**Table of formation energy and volume per atom for crystals of four elements**

Below, the formation energy and volume per atom are listed for 8 crystals of four elements. These values were obtained from calculations with PBEsol in GPAW. The mean atomic mass in the table was not calculated but follows from the formula of each crystal.

\begin{tabular}{lrrr}
\hline
crystal & formation energy (eV/atom) & mean atomic mass (u) & volume per atom (Å³) \\
\hline
ZrTiSi2O8 (P-4m2) & -2.94 & 26.94 & 22.04 \\
CsHClF (Ima2) & -1.86 & 47.09 & 24.13 \\
Zr3Ti3Al2Ni (Amm2) & -0.28 & 58.88 & 17.76 \\
K2TeBr3Cl3 (R3m) & -1.24 & 61.32 & 30.83 \\
Zr2HfTiSi4 (P2\_1) & -0.93 & 65.14 & 16.52 \\
Zr2TiPtSi4 (Pm) & -0.71 & 67.22 & 16.10 \\
KIn2SbC (P4mm) & 0.53 & 80.50 & 27.28 \\
BaSr3BiSb (Imm2) & -0.81 & 121.82 & 38.13 \\
\hline
\end{tabular}

The formation energy and the mean atomic mass broadly rise together: the crystals with a higher formation energy mostly have a higher mean atomic mass. An exception is seen with Zr3Ti3Al2Ni and Zr2HfTiSi4: Zr3Ti3Al2Ni has the higher formation energy (-0.28 eV/atom against -0.93 eV/atom), yet its mean atomic mass (58.88 u) is lower than that of Zr2HfTiSi4 (65.14 u). The highest formation energy in the table is found for KIn2SbC (0.53 eV/atom), and the lowest for ZrTiSi2O8 (-2.94 eV/atom).